This table collects calculated lattice parameter a and density for 7 crystals of space group P4/mmm that contain sulfur, obtained with PET-MAD-S 1.6+D3(BJ) in UPET.

| crystal | a (Å) | density (g/cm³) |
|---|---|---|
| TiPbSO2 | 3.94 | 7.023 |
| BaTiSO2 | 4.07 | 5.226 |
| Sr2SeS | 4.33 | 4.138 |
| LiSbS2 | 3.86 | 4.098 |
| CaTiSO2 | 3.86 | 3.491 |
| Mg2SO | 3.40 | 2.945 |
| Na4SeS | 4.65 | 2.373 |

The values of lattice parameter a span from 4.65 Å for Na4SeS down to 3.40 Å for Mg2SO. In this set, the lattice parameter a does not follow the density in any clear way. The mean lattice parameter a is 3.82 Å for the 4 crystals that contain oxygen and 4.28 Å for the others.